Maximum atomic spin moment and substitution energy for point defects in crystals that contain boron

The following values are calculated, not measured: maximum atomic spin moment and substitution energy for 6 point defects in crystals that contain boron, obtained with PBE in CP2K 2026.2.

| crystal | crystal structure | defect | max. spin moment of an atom (μB) | substitution energy (eV) |
|---|---|---|---|---|
| B4PN3 | Cm | O-doped, cell of 32 atoms | 0.8 | 0.4 |
| BP | wurtzite | Fe-doped, cell of 36 atoms | 0.8 | 2.9 |
| TaNbB2O8 | I-4m2 | W-doped, cell of 48 atoms | 0.8 | 3.9 |
| MgTiB2O6 | R-3 | Ag-doped, cell of 40 atoms | 0.4 | 6.1 |
| AlBO3 | R-3c | Sn-doped, cell of 40 atoms | 0.8 | 6.1 |
| GaBO3 | R-3c | Cd-doped, cell of 40 atoms | 0.2 | 8.0 |

On the whole, the substitution energy runs against the maximum atomic spin moment: where the maximum atomic spin moment is larger, the substitution energy is usually lower. O-doped B4PN3 shows the lowest substitution energy (0.4 eV), and Cd-doped GaBO3 the highest (8.0 eV).

These are neutral defects. Their energies correspond to atoms being exchanged with the pure elements.